For 8 crystals of space group I4/mmm that contain aluminium, the lattice parameter a and Fermi velocity were calculated with AM05 in SIESTA 5.4.2 and collected in the table below. The mean atomic mass came from the formula alone and needed no calculation.

| crystal | a (Å) | mean Fermi velocity (×10⁵ m/s) | mean atomic mass (u) |
|---|---|---|---|
| Al3Ag | 4.0216 | 13.33 | 47.2 |
| Al2Mo | 3.2080 | 3.04 | 50.0 |
| AlAu2 | 3.3219 | 11.85 | 140.3 |
| Al3Cu | 3.8807 | 12.73 | 36.1 |
| TiAl3 | 3.8162 | 4.72 | 32.2 |
| AlCd2 | 3.7889 | 12.47 | 83.9 |
| VAl3 | 3.7394 | 2.21 | 33.0 |
| AlRh2 | 2.8593 | 2.94 | 77.6 |

The lattice parameter a ranged from 2.8593 Å for AlRh2 to 4.0216 Å for Al3Ag. Crystals with a higher Fermi velocity tended to have a larger lattice parameter a as well. The tendency did not hold for Al2Mo and VAl3. With a higher Fermi velocity (3.04 ×10⁵ m/s against 2.21 ×10⁵ m/s), Al2Mo nevertheless had the smaller lattice parameter a of the two (3.2080 Å against 3.7394 Å).